## Maximum gap near the Fermi level and change in volume per atom of point defects in crystals that contain strontium

The table lists maximum gap near the Fermi level and change in volume per atom for 15 point defects in crystals that contain strontium, calculated with r2SCAN in VASP 6.6.1.

\begin{tabular}{lrrrr}
\hline
crystal & crystal structure & defect & max. gap near the Fermi level (eV) & change in volume (\%) \\
\hline
SrF2 & fluorite & O-doped, cell of 24 atoms & 5.77 & 0.58 \\
Sr2HfSnO6 & I4/m & In-doped, cell of 40 atoms & 4.70 & 0.99 \\
SrClF & P4/nmm & 12.5\% O & 4.52 & 0.60 \\
Ba2SrHf3O9 & Cmmm & 11.1\% F & 4.14 & 1.11 \\
BaSrZr2O6 & Imm2 & 16.7\% F & 4.13 & 2.44 \\
Sr3V2O8 & R-3m & 12.5\% Sn & 3.85 & 1.91 \\
SrTiO3 & cubic perovskite & Zr-doped, cell of 35 atoms & 2.42 & 2.68 \\
Sr4Te3S & Pm-3m & K-doped, cell of 32 atoms & 2.37 & 0.35 \\
Sr3HfTi2O9 & P-3m1 & Ni-doped, cell of 30 atoms & 1.45 & -2.28 \\
SrAlGeH & P3m1 & Hg-doped, cell of 72 atoms & 0.95 & 0.63 \\
SrMg2N2 & P4mm & C-doped, cell of 40 atoms & 0.80 & 0.96 \\
SrGaSiH & P3m1 & Sn-doped, cell of 36 atoms & 0.57 & 1.58 \\
Sr3P4 & Fdd2 & Si-doped, cell of 28 atoms & 0.37 & 0.98 \\
Sr2NiWO6 & I4/m & 16.7\% N & 0.34 & -3.04 \\
SrGaSnH & P3m1 & Bi-doped, cell of 36 atoms & 0.30 & 0.98 \\
\hline
\end{tabular}

The change in volume per atom ranges from -3.04 % for Sr2NiWO6 with 16.7% N to 2.68 % for Zr-doped SrTiO3. The change in volume per atom varies without clear regard to the maximum gap near the Fermi level.